## Crystals that contain lithium: elastic constant C33, bulk modulus and static permittivity

Below are the elastic constant C33, bulk modulus and static permittivity of 14 crystals that contain lithium. All values were calculated at the PBEsol level with VASP.

| crystal | structure | C33 (GPa) | bulk modulus (GPa) | static relative permittivity |
|---|---|---|---|---|
| Li7VO6 | R3 | 171 | 99.8 | 26 |
| LiRhO2 | R-3m | 164 | 131.9 | 23 |
| LiInO2 | R-3m | 144 | 101.9 | 27 |
| NaLiLu2O4 | I-4m2 | 118 | 119.6 | 22 |
| Li2ScInO4 | I-4m2 | 87 | 109.1 | 25 |
| Li4PH | I4_1/a | 79 | 31.0 | 20 |
| Li3BiO4 | I-42m | 74 | 59.7 | 8 |
| Li4AsH | I4_1/a | 72 | 29.0 | 27 |
| LiAgCl2 | P4/mmm | 70 | 46.4 | 38 |
| LiGaS2 | I-42d | 64 | 47.3 | 8 |
| NaLiH2 | P4/mmm | 61 | 29.0 | 74 |
| KLiSe | P4/nmm | 40 | 26.2 | 8 |
| KLiTa2O6 | R3 | 40 | 54.6 | 13 |
| Li3NbTe3Se | R3m | 13 | 8.4 | 5 |

Of the crystals listed, LiRhO2 has the highest bulk modulus, at 131.9 GPa, while Li3NbTe3Se has the lowest, at 8.4 GPa. As a rule, though not without exceptions, a higher elastic constant C33 goes together with a higher bulk modulus in this table. An exception is Li4AsH: its elastic constant C33 (72 GPa) is higher than that of KLiTa2O6 (40 GPa), yet its bulk modulus (29.0 GPa) is lower than that of KLiTa2O6 (54.6 GPa).